### Calculated lattice parameter a and longitudinal speed of sound across crystals with the half-Heusler structure

We compute the lattice parameter a and longitudinal speed of sound of 9 crystals with the half-Heusler structure with PBEsol, using Quantum ESPRESSO, and collect the results in the table.

| crystal | a (Å) | longitudinal speed of sound (km/s) |
|---|---|---|
| ScAuGe | 6.19 | 4.383 |
| LiZnN | 4.85 | 7.082 |
| ZrCoSb | 6.03 | 5.670 |
| HfNiGe | 5.80 | 5.182 |
| NbCoSb | 5.90 | 5.457 |
| TiGaAu | 6.02 | 4.567 |
| LiAgSe | 6.14 | 3.785 |
| VFeSb | 5.72 | 5.717 |
| ScNiBi | 6.17 | 4.518 |

Crystals with a higher longitudinal speed of sound mostly have a smaller lattice parameter a. ZrCoSb and HfNiGe run against this tendency: ZrCoSb has the higher longitudinal speed of sound of the two (5.670 km/s against 5.182 km/s), yet its lattice parameter a, 6.03 Å, is larger than that of HfNiGe, 5.80 Å. The lattice parameter a reaches its maximum for ScAuGe (6.19 Å) and its minimum for LiZnN (4.85 Å).